## Survey of crystals of space group Cmmm with respect to Debye temperature, shear modulus and mean nearest-neighbour distance

The following table contains 9 crystals of space group Cmmm. For each, the Debye temperature, shear modulus and mean nearest-neighbour distance were computed with PET-OMat-S in UPET 0.3.1.

| crystal | elastic Debye temperature (K) | shear modulus (GPa) | mean nearest-neighbour distance (Å) |
|---|---|---|---|
| K4NaAgCl6 | 212.5 | 9 | 2.90 |
| Ge3SnSe4 | 267.0 | 31 | 2.85 |
| NiRu3Si8 | 397.9 | 46 | 2.41 |
| Co3RuSi8 | 467.3 | 57 | 2.34 |
| ZrMo3N4 | 433.3 | 68 | 2.17 |
| Ta3ZnGa | 346.3 | 96 | 2.57 |
| Co2NiPt | 405.1 | 100 | 2.56 |
| MoSiGe | 583.6 | 141 | 2.64 |
| TiW2MoSi8 | 608.3 | 146 | 2.62 |

In general, the shear modulus is higher where the Debye temperature is higher, with some exceptions. One departure from the trend concerns Co3RuSi8 and Ta3ZnGa. With a Debye temperature of 467.3 K, Co3RuSi8 lies above Ta3ZnGa at 346.3 K, but its shear modulus, 57 GPa, is lower than that of Ta3ZnGa, 96 GPa. For the 3 crystals that contain molybdenum, the shear modulus averages 118 GPa. The corresponding figure for the other crystals is 56 GPa.